Table of density of states near the Fermi level and work function for sheets that contain selenium

The density of states near the Fermi level and work function in this table were calculated for 8 sheets that contain selenium with r2SCAN. The calculations were run in VASP 6.6.1. All structures used here had first been relaxed with r2SCAN+D3(BJ).

| crystal | form | DOS within 0.2 eV of the Fermi level (states/eV per atom) | work function (eV) |
|---|---|---|---|
| ZrHfTe2Se2 | single layer | 0.1 | 4.998 |
| NbWSe4 | 2 layers | 0.5 | 5.537 |
| V2Se | 3 layers | 0.8 | 4.080 |
| TiSnSe3S | single layer | 0.2 | 5.992 |
| TiSeS | single layer | 0.2 | 5.529 |
| NbSe2 | 2 layers | 0.9 | 5.750 |
| TaMoSe2S2 | 2 layers | 0.5 | 5.626 |
| TiSe2 | 5 layers | 0.2 | 5.473 |

- Of all entries, V2Se has the smallest work function at 4.080 eV, and TiSnSe3S the largest at 5.992 eV.
- In this table, the density of states near the Fermi level and the work function show no clear relation to each other.
- The 3 crystals that contain sulfur have a mean work function of 5.716 eV, and the others one of 5.168 eV.